Here we report the mean nearest-neighbour distance, work function, density of states near the Fermi level and energy above the bulk for 10 sheets that contain cobalt, all calculated with rev-vdW-DF2 using VASP 6.6.1.

| crystal | form | mean nearest-neighbour distance (Å) | work function (eV) | DOS within 0.2 eV of the Fermi level (states/eV per atom) | energy above the bulk (J/m²) |
|---|---|---|---|---|---|
| CoTe2 | 2 layers | 2.5351 | 5.0 | 0.6 | 0.70 |
| CoMoSe2S2 | single layer | 2.3417 | 5.1 | 0.6 | 0.44 |
| CoSb2Te4 | single layer | 2.8373 | 4.2 | 0.4 | 0.39 |
| CoO2 | 2 layers | 1.8671 | 7.9 | 0.8 | 0.38 |
| CoPS3 | single layer | 2.1514 | 4.9 | 0.3 | 0.34 |
| CoBi2Se4 | single layer | 2.7007 | 4.8 | 0.4 | 0.33 |
| CoSBr | 4 layers | 2.2874 | 5.9 | 0.3 | 0.31 |
| CoI2 | 2 layers | 2.6494 | 4.8 | 0.9 | 0.30 |
| CoNiI4 | single layer | 2.6564 | 5.0 | 0.6 | 0.27 |
| CoSnCl6 | single layer | 2.4199 | 6.5 | 0.8 | 0.20 |

At 7.9 eV, the work function of CoO2 is the largest in the table. CoSb2Te4 sits at the other end with 4.2 eV. Crystals with a larger mean nearest-neighbour distance mostly have a smaller work function. The tendency does not hold for CoSnCl6 and CoPS3. Although CoSnCl6 has a larger mean nearest-neighbour distance (2.4199 Å, against 2.1514 Å for CoPS3), its work function of 6.5 eV is larger than the 4.9 eV of CoPS3.